## A table of crystals that contain nitrogen with their mean nearest-neighbour distance and density of states near the Fermi level

Below are the mean nearest-neighbour distance and density of states near the Fermi level of 9 crystals that contain nitrogen. We calculated them with rev-vdW-DF2, using VASP 6.6.1. The mean atomic mass is not a calculated result. It follows directly from the formula.

```
crystal  structure  mean nearest-neighbour distance (Å)  DOS within 0.2 eV of the Fermi level (states/eV per atom)  mean atomic mass (u)
AlBPN           Cm                                1.735                                                      0.098                 20.69
AlPN2         Pmma                                1.742                                                      0.254                 21.49
AlBAsN          Cm                                1.788                                                      0.148                 31.68
AlBSbN          Cm                                1.873                                                      0.306                 43.39
YAl2BN4       P3m1                                2.042                                                      0.152                 26.21
NbNCl       Pmn2_1                                2.086                                                      0.408                 47.45
Nb3CN2      I4/mmm                                2.183                                                      0.458                 53.12
ScN      rock salt                                2.247                                                      0.024                 29.48
Al3Sb2N       Immm                                2.333                                                      0.284                 56.41
```

The highest density of states near the Fermi level belongs to Nb3CN2, with 0.458 states/eV per atom. The lowest density of states near the Fermi level belongs to ScN, with 0.024 states/eV per atom. Here density of states near the Fermi level and mean atomic mass mostly rise together. A higher density of states near the Fermi level usually comes with a higher mean atomic mass. AlPN2 and AlBAsN break the pattern. With 0.254 states/eV per atom against 0.148 states/eV per atom, AlPN2 has the higher density of states near the Fermi level. Its mean atomic mass of 21.49 u is lower than the 31.68 u of AlBAsN. Going down a group gives a clean trend here: AlBPN 0.098 states/eV per atom, AlBAsN 0.148 states/eV per atom, AlBSbN 0.306 states/eV per atom. The density of states near the Fermi level increases each time.